Here we compare net spin moment per atom and degree of spin polarisation near the Fermi level for 9 crystals of space group Pmm2. The values come from calculations with LDA, run in GPAW 26.7.0. Structure relaxation was done separately, with PBEsol. Mean atomic mass needs no calculation. The formula alone gives it.

| crystal | mean atomic mass (u) | net moment per atom (μB) | degree of spin polarisation (%) |
|---|---|---|---|
| Ba2VMnO6 | 47.7 | 0.338 | 4 |
| MnCoNiPd | 69.7 | 1.445 | 16 |
| ZrTiCr2N4 | 37.4 | 0.516 | 35 |
| Co2AgIr | 104.5 | 0.944 | 37 |
| FeCo2Pt | 92.2 | 1.522 | 43 |
| KVTeO | 58.4 | 0.585 | 58 |
| CoCu2Ag | 73.5 | 0.366 | 61 |
| Co3Ni2Pd3 | 76.7 | 0.941 | 74 |
| KVSeO | 46.3 | 0.500 | 99 |

Degree of spin polarisation near the Fermi level spans from 4 % for Ba2VMnO6 to 99 % for KVSeO. So KVSeO has the highest degree of spin polarisation near the Fermi level and Ba2VMnO6 the lowest degree of spin polarisation near the Fermi level. Degree of spin polarisation near the Fermi level and mean atomic mass do not follow each other in any clear way in this set.

Calculations of this kind do not show whether all of these crystals can be made. Some exist only on paper.